Calculations with revTPSS in VASP 6.6.1 gave the band gaps shown here. The set covers 12 crystals that contain scandium. The crystal structures were relaxed beforehand with PBEsol. The mean atomic mass is not a calculated result. It follows from the formula.

| crystal | structure | mean atomic mass (u) | band gap (eV) |
|---|---|---|---|
| ScZnAlC2 | P-4m2 | 32.3 | 0.5 |
| Sc6InN7 | R-3m | 34.5 | 0.2 |
| Sc4InN5 | R-3m | 36.5 | 0.4 |
| ScAgF4 | P4/mmm | 38.1 | 2.5 |
| Y2Sc2AlInN6 | P2/m | 41.1 | 0.8 |
| Sc2MnFeSi2 | P-4m2 | 42.8 | 0.0 |
| YSc2InN4 | I-4m2 | 43.7 | 0.7 |
| YScInN3 | P2/m | 48.5 | 1.1 |
| Sc2CuAg | P4mm | 65.3 | 0.0 |
| ScCu2Pd | P4/mmm | 69.6 | 0.0 |
| ScTaPb2O6 | Pmm2 | 73.6 | 2.6 |
| ScNbPb4 | I422 | 161.1 | 0.0 |

In this set, the mean atomic mass does not follow the band gap.